### Point defects in crystals that contain carbon: distance to the site's neighbours and change in volume per atom

For each of 14 point defects in crystals that contain carbon the table gives distance to the site's neighbours and change in volume per atom from SevenNet-0+D3(BJ) calculations run in SevenNet.

\begin{tabular}{lrrrr}
\hline
crystal & crystal structure & defect & mean distance to neighbours (Å) & change in volume (\%) \\
\hline
Si5SnC6 & R3 & 20\% Sb & 2.0970 & 9.0 \\
Si7SnC8 & Cm & P-doped, cell of 32 atoms & 2.1990 & 3.5 \\
TiSi6C7 & R3m & 14.3\% B & 2.0377 & 3.3 \\
SiC2N4 & Pn-3m & Ga-doped, cell of 56 atoms & 1.8784 & 2.7 \\
SiC & I-4m2 & In-doped, −1.2\% biaxial strain in the (001) plane, cell of 32 atoms & 2.1242 & 2.5 \\
HfSiC2 & P3m1 & Ga-doped, cell of 32 atoms & 2.0503 & 1.4 \\
TiSiC2 & P6\_3mc & Sc-doped, cell of 32 atoms & 2.1551 & 1.2 \\
NaYC2O6 & C2 & B-doped, cell of 30 atoms & 1.3786 & 0.9 \\
ZnGeSeC & I2\_12\_12\_1 & 25\% Li & 2.1559 & 0.6 \\
BaCd2TeC & P3m1 & I-doped, cell of 30 atoms & 3.3756 & 0.6 \\
Si3Ge2C3 & Cmm2 & 8.33\% P & 1.9366 & -0.3 \\
SrC2 & I4/mmm & La-doped, cell of 24 atoms & 2.8420 & -1.4 \\
TiSi5C6 & P3m1 & 16.7\% N & 1.9361 & -1.7 \\
GeC & P6\_3mc & B-doped, cell of 36 atoms & 1.7489 & -2.8 \\
\hline
\end{tabular}

Here the distance to the site's neighbours gives no clear indication of the change in volume per atom. The distance to the site's neighbours is largest for I-doped BaCd2TeC (3.3756 Å) and smallest for B-doped NaYC2O6 (1.3786 Å).